### Density, minimum optical phonon frequency and maximum zone-centre phonon frequency without LO shift for a set of crystals that contain platinum

The table lists 12 crystals that contain platinum. For each one it gives the density, minimum optical phonon frequency and maximum zone-centre phonon frequency without LO shift. All values were calculated with PET-MAD-S 1.6 in UPET.

\begin{tabular}{lrrr}
\hline
crystal & density (g/cm³) & min. optical phonon at Γ (cm⁻¹) & max. phonon at Γ, no LO shift (cm⁻¹) \\
\hline
K4PdPt (R-3m) & 3.46 & 39 & 122.8 \\
Sr2HgPt (R3m) & 6.50 & 51 & 134.6 \\
Hf4CdPt (C2/m) & 13.93 & 14 & 166.5 \\
InAuPtSn (P3m1) & 12.09 & 68 & 168.2 \\
La3Pt3As4 (I-43d) & 9.76 & 48 & 169.9 \\
ScPt3 (Cu3Au type) & 16.58 & 116 & 211.6 \\
Pt2SiGe (Pmma) & 13.19 & 43 & 318.7 \\
Ti3PtS8 (R-3m) & 4.18 & -56 & 367.1 \\
Ti4PdPt3Si4 (P-43m) & 8.23 & 113 & 374.7 \\
Pt4Si3Ge (Pm) & 12.57 & -26 & 376.2 \\
Ti2PdPtSi4 (Pm) & 7.11 & 72 & 424.0 \\
PtS (P4\_2/mmc) & 10.12 & 108 & 475.1 \\
\hline
\end{tabular}

At the top for density stands ScPt3, with 16.58 g/cm³. At the bottom stands K4PdPt, with 3.46 g/cm³. Does the minimum optical phonon frequency follow the density here? Not in any clear way. Split the table in two. The 3 crystals that contain palladium average 6.27 g/cm³ in density, the rest 10.99 g/cm³.

A minus sign in this table has a special meaning. It marks an imaginary phonon frequency. Such a frequency tells us the structure cannot stay stable as it is. These are calculated results. They do not show whether all of the crystals can be made, and some of them exist only on paper.